### Electron affinity, band gap, ionisation energy and surface energy of films with (110) faces that contain oxygen: calculated values

The electron affinity, band gap, ionisation energy and surface energy of 9 films with (110) faces that contain oxygen were obtained from HSE06 calculations performed with the unnamed code and are collected in the table.

```
crystal        crystal structure    film  electron affinity (eV)  band gap (eV)  ionisation energy (eV)  surface energy (J/m²)
Ba3ZnN2O(110)             P4/mmm  11.5 Å                    1.40          1.340                   2.744                  0.330
Mn2As2O7(110)               C2/m  10.4 Å                    3.73          3.278                   7.007                  0.403
Ba4P2O(110)                 Cmce   6.5 Å                    1.48          1.276                   2.756                  0.448
Ti3Pb2O8(110)               C2/m  10.6 Å                    2.37          3.830                   6.200                  0.543
ZrO2(110)                 P2_1/c   3.6 Å                    2.08          5.408                   7.484                  1.084
Sr2SnO4(110)                Cmce   5.2 Å                    1.70          3.630                   5.329                  1.089
MgVO3(110)                  Cmcm  14.0 Å                    2.22          3.526                   5.750                  1.285
SiO2(110)                 rutile   8.9 Å                    3.32          5.634                   8.957                  1.383
SnO2(110)                   Pbcn  11.0 Å                    5.43          2.875                   8.306                  1.384
```

The ionisation energy and the electron affinity are found to rise together in most cases. ZrO2(110) goes against this: its ionisation energy is higher than that of Ti3Pb2O8(110) (7.484 eV against 6.200 eV), yet its electron affinity is smaller (2.08 eV against 2.37 eV). The extremes of the electron affinity are given by SnO2(110) with 5.43 eV at the upper end and by Ba3ZnN2O(110) with 1.40 eV at the lower end.